This table covers 17 point defects in crystals that contain aluminium. For each, the distance to the site's neighbours and change in volume per atom were computed with MACE-MPA-0+D3(BJ). MACE was used.

| crystal | crystal structure | defect | mean distance to neighbours (Å) | change in volume (%) |
|---|---|---|---|---|
| AlGa2As2P | Pm | Be-doped, cell of 24 atoms | 2.2610 | -2.037 |
| Al2Ga6TeSe7 | P3m1 | 16.7% Si | 2.4005 | -0.522 |
| Sc2Al3In2N7 | R3m | 25% Si | 2.0588 | -0.246 |
| AlInAsP | R3m | Zn-doped, cell of 28 atoms | 2.4537 | 0.279 |
| YAl2InN4 | P3m1 | 6.25% O, +3% biaxial strain in the (0001) plane | 2.2330 | 0.289 |
| ScAlO3 | R3c | 25% Zr | 2.1618 | 0.341 |
| Al2GaN3 | I4/mmm | O-doped, cell of 30 atoms | 2.1281 | 0.355 |
| AlGaIn2Te4 | P3m1 | Zn-doped, cell of 32 atoms | 2.6428 | 0.494 |
| Al5InAs6 | Cm | 6.67% Zn | 2.4701 | 0.640 |
| YAl3N4 | P3m1 | C-doped, cell of 32 atoms | 1.9697 | 0.684 |
| Al7As5P2 | R3m | Mg-doped, cell of 56 atoms | 2.5507 | 0.770 |
| AlP | wurtzite | 5.56% Sn | 2.5075 | 0.909 |
| GaAlP2 | P3m1 | Cd-doped, cell of 36 atoms | 2.5228 | 1.410 |
| AlGaInN3 | P3m1 | 16.7% C | 2.2254 | 1.485 |
| Al2Ga2AsP3 | Fmm2 | Cd-doped, cell of 32 atoms | 2.5385 | 1.619 |
| Al2GaSb3 | P3m1 | 25% Hg | 2.7812 | 2.792 |
| AlBN2 | C222 | 25% Si, +3% biaxial strain in the (110) plane | 1.7716 | 3.652 |

Of all entries, the change in volume per atom of AlBN2 with 25% Si is largest (3.652 %). That of Be-doped AlGa2As2P is smallest (-2.037 %). In this table, no clear relation is seen between distance to the site's neighbours and change in volume per atom. Nearly equal distance to the site's neighbours does not mean equal change in volume per atom here. Be-doped AlGa2As2P has 2.2610 Å and -2.037 %. AlGaInN3 with 16.7% C has 2.2254 Å and 1.485 %.